I ran HSE06+D3 calculations in VASP 6.6.1 for 10 crystals of space group P-3m1, and the table below gives the density, volume per atom and band gap that came out of them.

| crystal | density (g/cm³) | volume per atom (Å³) | band gap (eV) |
|---|---|---|---|
| TiAs2O6F2 | 3.5 | 14.3 | 4.28 |
| TiP2O6F2 | 2.9 | 12.9 | 4.13 |
| Mg2Al2Te2S3 | 3.5 | 23.9 | 3.04 |
| Mg2Ga2Te2S3 | 4.2 | 23.9 | 2.11 |
| Mg2In2Te2S3 | 4.4 | 26.1 | 2.01 |
| ZrHf3S8 | 5.3 | 22.9 | 1.90 |
| In2Se3 | 5.9 | 26.1 | 0.76 |
| Bi4As2Se3 | 8.1 | 27.8 | 0.74 |
| Bi4Sb2Se3 | 8.1 | 30.0 | 0.72 |
| Bi4P2Se3 | 7.8 | 26.9 | 0.72 |

The density and the volume per atom broadly go together here, so that a higher density usually comes with a larger volume per atom. An example that does not follow the pattern is ZrHf3S8, whose density of 5.3 g/cm³ exceeds the 3.5 g/cm³ of Mg2Al2Te2S3, while the volume per atom of ZrHf3S8 (22.9 Å³) is smaller than that of Mg2Al2Te2S3 (23.9 Å³). The density of a crystal equals its mean atomic mass divided by its volume per atom. When the mass is given in u and the volume in Å³, multiplying by 1.6605 yields g/cm³. Of all the crystals in the table, Bi4Sb2Se3 has the largest volume per atom, at 30.0 Å³, while TiP2O6F2 has the smallest, at 12.9 Å³. The 4 crystals that contain selenium have a mean volume per atom of 27.7 Å³, while the others average 20.7 Å³.